**Outward shift of the neighbours, gap between filled and empty levels and maximum shift of a host atom for point defects in crystals that contain sulfur**

For 10 point defects in crystals that contain sulfur, the outward shift of the neighbours, gap between filled and empty levels and maximum shift of a host atom below were calculated with PBEsol using GPAW.

```
crystal,crystal structure,defect,mean outward shift of neighbours (Å),gap between filled and empty levels (eV),max. shift of a host atom (Å)
Zr2HfS6,P-3m1,"Hf vacancy, cell of 35 atoms",-0.1,0.206,1.58
Ge8TeSe6S,P1,"Se vacancy (site 2 of 6), cell of 31 atoms",-0.1,0.000,0.50
Ga4Se3S,–,"Se-on-Ga antisite (site 4 of 4), sheet, cell of 32 atoms",0.2,0.240,0.44
ZnS,zinc blende,"S vacancy, cell of 31 atoms",-0.3,2.281,0.33
NaS,P6_3/mmc,"S vacancy, cell of 31 atoms",-0.3,1.362,0.33
Ge6TeSe2S3,P3m1,"Te-on-S antisite (site 2 of 3), cell of 36 atoms",0.2,0.242,0.21
RuS2,Pa-3,"S-on-Ru antisite, cell of 24 atoms",0.1,0.000,0.14
Pb2SeS,R-3m,"Pb-on-Se antisite, cell of 28 atoms",0.1,0.000,0.11
Cd2SeS,P-4m2,"S-on-Se antisite, +3% biaxial strain in the (001) plane, cell of 32 atoms",-0.1,0.562,0.09
CdS,rock salt,"S vacancy, cell of 31 atoms",0.1,0.000,0.08
```

In this table, the maximum shift of a host atom does not follow the outward shift of the neighbours in any clear way. The Hf vacancy in Zr2HfS6 has the largest maximum shift of a host atom in the table (1.58 Å), the S vacancy in CdS the smallest maximum shift of a host atom (0.08 Å).